Using UPET with PET-MAD-S 1.6, the substitution energy and distance to the site's neighbours were calculated for 9 point defects in crystals that contain vanadium. The table shows the results.

| crystal | crystal structure | defect | substitution energy (eV) | mean distance to neighbours (Å) |
|---|---|---|---|---|
| ZrVN2 | P-3m1 | Nb-doped, −4.5% biaxial strain in the (0001) plane, cell of 36 atoms | −0.18 | 2.264 |
| ZrV2 | cubic Laves | Mo-doped, cell of 24 atoms | −0.12 | 2.998 |
| VIr | P4/mmm | Nb-doped, cell of 32 atoms | 0.03 | 2.774 |
| V2CN | P4/mmm | B-doped, cell of 32 atoms | 0.03 | 2.084 |
| VC | rock salt | S-doped, cell of 32 atoms | 0.57 | 2.307 |
| TaV2 | cubic Laves | Hf-doped, cell of 24 atoms | 0.62 | 3.007 |
| V | bcc | Ag-doped, cell of 54 atoms | 0.77 | 2.679 |
| VMn | CsCl type | In-doped, cell of 32 atoms | 1.63 | 2.580 |
| TaVC2 | R-3m | W-doped, cell of 28 atoms | 1.77 | 2.177 |

Comparing the substitution energy with the distance to the site's neighbours does not reveal any clear pattern here. Of all the crystals listed, W-doped TaVC2 has the highest substitution energy (1.77 eV) and Nb-doped ZrVN2 the lowest (−0.18 eV).